The minimum direct gap, Debye temperature and longitudinal speed of sound of 7 crystals of space group Fm-3m that contain bromine fill the table below. None of these numbers is measured. GPAW 26.7.0 computes them all with PBE.

| crystal | minimum direct gap (eV) | elastic Debye temperature (K) | longitudinal speed of sound (km/s) |
|---|---|---|---|
| Cs2AlAgBr6 | 1.2 | 121.90 | 2.61 |
| Rb2PtBr6 | 1.3 | 108.02 | 1.92 |
| Rb2SnBr6 | 1.3 | 109.02 | 2.00 |
| Cs2SnBr6 | 1.5 | 97.45 | 1.80 |
| Cs2AgSbBr6 | 1.9 | 131.89 | 2.66 |
| Rb2SeBr6 | 2.0 | 116.10 | 2.08 |
| Rb2TeBr6 | 2.3 | 108.74 | 2.00 |

Between Cs2SnBr6, at 97.45 K, and Cs2AgSbBr6, at 131.89 K, lie the Debye temperatures of all the other crystals. Crystals with a higher Debye temperature mostly have a higher longitudinal speed of sound as well.